### Table of density and volume per atom for crystals of space group I4/mmm that contain aluminium

None of the values in this table are measured. The density and volume per atom of these 7 crystals of space group I4/mmm that contain aluminium come from LDA calculations carried out in VASP 6.6.1.

| crystal | density (g/cm³) | volume per atom (Å³) |
|---|---|---|
| Al | 2.76 | 16.22 |
| SrAl4 | 3.07 | 21.16 |
| ScAl3 | 3.08 | 16.96 |
| TiAl3 | 3.53 | 15.16 |
| Al2Cu | 4.27 | 15.22 |
| NbAl3 | 4.71 | 15.31 |
| Al2Ru | 6.40 | 13.41 |

A higher density usually goes with a smaller volume per atom in this table. This is a tendency, and it has exceptions. The tendency does not hold everywhere. Take NbAl3 and TiAl3: NbAl3 has the higher density, 4.71 g/cm³ against 3.53 g/cm³, but its volume per atom of 15.31 Å³ is larger than the 15.16 Å³ of TiAl3. For NbAl3 the volume per atom is larger than for TiAl3, but the atoms are also heavier, at 43 u on average against 32 u. Because density is mean atomic mass over volume per atom, the heavier atoms explain why NbAl3 is the denser of the two.